The following table holds calculated values. It gives the elastic constants C44 for 9 crystals of space group P3m1. The calculations used PET-OMAD-S in UPET. The column for mean atomic mass needs no calculation. It is taken from the chemical formula.

| crystal | mean atomic mass (u) | C44 (GPa) |
|---|---|---|
| AlGa2Sb3 | 88.6 | 24 |
| AlGaIn4As6 | 83.8 | 23 |
| GaIn2As2N | 77.2 | 23 |
| GaCuS2 | 49.3 | 23 |
| Zn2CdO3 | 48.5 | 23 |
| Al2BAs3 | 48.3 | 38 |
| AlGa2BN4 | 29.2 | 97 |
| AlGaBN3 | 24.9 | 104 |
| MgSiN2 | 20.1 | 65 |

3 crystals in the table contain boron. Their mean elastic constant C44 is 80 GPa. The mean for the other crystals is 30 GPa. The table shows a tendency. The mean atomic mass mostly falls as the elastic constant C44 grows. Compare AlGa2Sb3 with GaCuS2. The elastic constant C44 is higher for AlGa2Sb3 (24 GPa against 23 GPa). The mean atomic mass is higher for AlGa2Sb3 (88.6 u against 49.3 u). This runs against the tendency.